## Computed mean nearest-neighbour distance and minimum direct gap of crystals of space group Pmn2_1

We calculated the mean nearest-neighbour distance and minimum direct gap of 19 crystals of space group Pmn2_1 with PBEsol in GPAW 26.7.0, and the table collects the results.

| crystal | mean nearest-neighbour distance (Å) | minimum direct gap (eV) |
|---|---|---|
| GaAgHg2S4 | 2.391 | 0.2 |
| FeOF | 1.915 | 0.9 |
| Cd2SeS | 2.546 | 0.6 |
| Au3PS4 | 2.186 | 1.2 |
| AlCuTe2 | 2.548 | 0.2 |
| FeTeS | 2.332 | 0.5 |
| Ga2AsCl | 2.436 | 1.0 |
| FePI | 2.352 | 0.7 |
| GaInSe2 | 2.560 | 1.1 |
| GaInSeS | 2.455 | 1.3 |
| HgGeSe2 | 2.492 | 0.5 |
| RuAsP | 2.335 | 0.8 |
| Sr2Ca2SiGe | 3.094 | 0.4 |
| Sn2SeS | 2.690 | 0.7 |
| Zn2GaAgS4 | 2.327 | 1.5 |
| ZnCu2GeSe2S2 | 2.298 | 0.2 |
| AlInAs2 | 2.496 | 0.6 |
| AlInAsP | 2.452 | 0.9 |
| MgZnSe2 | 2.472 | 1.8 |

The mean nearest-neighbour distance does not follow the minimum direct gap in any clear way here. Among these crystals, FeOF has the smallest mean nearest-neighbour distance, 1.915 Å, while that of Sr2Ca2SiGe is largest, 3.094 Å.

Some of the crystals here exist only on paper. Calculations of this type do not decide whether they can be made.